### Table of bulk modulus, Debye temperature, volume per atom and longitudinal speed of sound for crystals that contain tin

The data set covers 18 crystals that contain tin. For each crystal it gives bulk modulus, Debye temperature, volume per atom and longitudinal speed of sound, calculated with PBEsol using the unnamed code.

\begin{tabular}{lrrrrr}
\hline
crystal & structure & bulk modulus (GPa) & elastic Debye temperature (K) & volume per atom (Å³) & longitudinal speed of sound (km/s) \\
\hline
Hf2SnO6 & C2 & 3.98 & 149 & 23.2 & 1.792 \\
GeSn3Se8 & C2 & 13.89 & 136 & 29.6 & 2.224 \\
TiSiGeSnO8 & P1 & 10.58 & 254 & 18.7 & 3.065 \\
GeSn4Te5 & I4 & 43.61 & 217 & 30.2 & 3.504 \\
Ge3Sn3Te3Se2S & Cm & 43.04 & 241 & 26.0 & 3.648 \\
SiSn & P2\_1 & 37.46 & 261 & 22.9 & 3.721 \\
Ag2SnSeS2 & Cmc2\_1 & 56.94 & 184 & 24.7 & 3.740 \\
CdSnAsP & R3m & 55.72 & 226 & 26.6 & 4.007 \\
GeSn & zinc blende & 52.31 & 255 & 28.6 & 4.107 \\
Ir3Sn2S2 & R-3m & 134.92 & 302 & 17.8 & 4.363 \\
ZnCu2SnSe2S2 & Fmm2 & 72.54 & 278 & 21.0 & 4.555 \\
NiCu2Pd3Sn2 & Pmmm & 165.24 & 293 & 14.5 & 4.655 \\
V6AlSn & Pm-3 & 172.84 & 264 & 14.1 & 5.539 \\
Zn3CdSiSnO8 & R3m & 165.45 & 327 & 11.2 & 5.744 \\
V6SnSb & Pm-3 & 184.50 & 404 & 14.6 & 5.948 \\
SnO2 & Pbcn & 183.14 & 497 & 11.9 & 6.461 \\
Ge5SnN8 & I-4 & 166.59 & 545 & 11.9 & 6.839 \\
SiGeSn2O8 & P2/m & 224.71 & 655 & 10.4 & 7.796 \\
\hline
\end{tabular}

The volume per atom ranges from 10.4 Å³ for SiGeSn2O8 to 30.2 Å³ for GeSn4Te5. A higher Debye temperature tends to go with a smaller volume per atom. Compare GeSn with Hf2SnO6. The Debye temperature of GeSn, 255 K, is higher than the 149 K of Hf2SnO6. The volume per atom of GeSn, 28.6 Å³, is larger than the 23.2 Å³ of Hf2SnO6. This goes against the tendency. TiSiGeSnO8 and GeSn have nearly the same Debye temperature, 254 K and 255 K. Their volumes per atom differ clearly, at 18.7 Å³ and 28.6 Å³. The 4 crystals that contain selenium have a mean volume per atom of 25.3 Å³. The others have a mean of 18.3 Å³.